# Ionisation energy, minimum direct gap and electron affinity of films with (100) faces

This screening covered 17 films with (100) faces. Their ionisation energy, minimum direct gap and electron affinity were computed with HSE06@PBE in GPAW and are collected in the table. All calculations start from structures previously relaxed with PBEsol.

| crystal | crystal structure | film | ionisation energy (eV) | minimum direct gap (eV) | electron affinity (eV) |
|---|---|---|---|---|---|
| Ba2CdAs2(100) | Cmc2_1 | 4.6 Å | 2.97 | 1.55 | 1.4 |
| LaAgSO(100) | P4/nmm | 8.1 Å | 4.73 | 2.28 | 2.5 |
| Si5Ge(100) | I-4m2 | 7.8 Å, H-capped | 5.07 | 1.88 | 3.2 |
| AlGa4As5(100) | Imm2 | 6.0 Å | 5.43 | 1.06 | 4.7 |
| GaIn4P5(100) | Imm2 | 6.1 Å | 5.64 | 1.34 | 4.5 |
| AlGa2In3P6(100) | C2 | 6.0 Å | 5.86 | 1.27 | 4.6 |
| Al2GaP3(100) | Imm2 | 5.8 Å | 6.01 | 1.34 | 4.9 |
| BaHCl(100) | P4/nmm | 4.3 Å | 6.12 | 5.10 | 1.1 |
| Cd2HgSe2S(100) | Imm2 | 8.5 Å | 6.21 | 1.89 | 4.3 |
| AlGa2P3(100) | I-4m2 | 3.9 Å | 6.22 | 2.91 | 3.4 |
| GaInN2(100) | Pmn2_1 | 10.0 Å | 6.22 | 1.84 | 4.4 |
| ZrSiO4(100) | I-4m2 | 7.4 Å | 7.08 | 5.35 | 2.2 |
| Li2SnO3(100) | Cmc2_1 | 10.1 Å | 7.47 | 3.93 | 3.5 |
| InHO2(100) | Pmn2_1 | 9.9 Å | 7.83 | 3.41 | 4.5 |
| Ga3InO6(100) | – | 12 Å, In at the surface | 7.88 | 3.69 | 4.2 |
| AlGaO3(100) | C2/m | 11.7 Å | 8.16 | 4.98 | 3.2 |
| SiO2(100) | Pna2_1 | 10.2 Å | 8.24 | 4.25 | 4.0 |

- Where the ionisation energy is higher, the minimum direct gap is usually larger too.
- The trend has exceptions. Al2GaP3(100) has a higher ionisation energy than LaAgSO(100) (6.01 eV against 4.73 eV), yet its minimum direct gap, 1.34 eV, is smaller than that of LaAgSO(100), 2.28 eV.
- If we split the table into crystals that contain oxygen and those that do not, the 7 in the first group have a mean minimum direct gap of 3.98 eV and the rest a mean of 2.02 eV.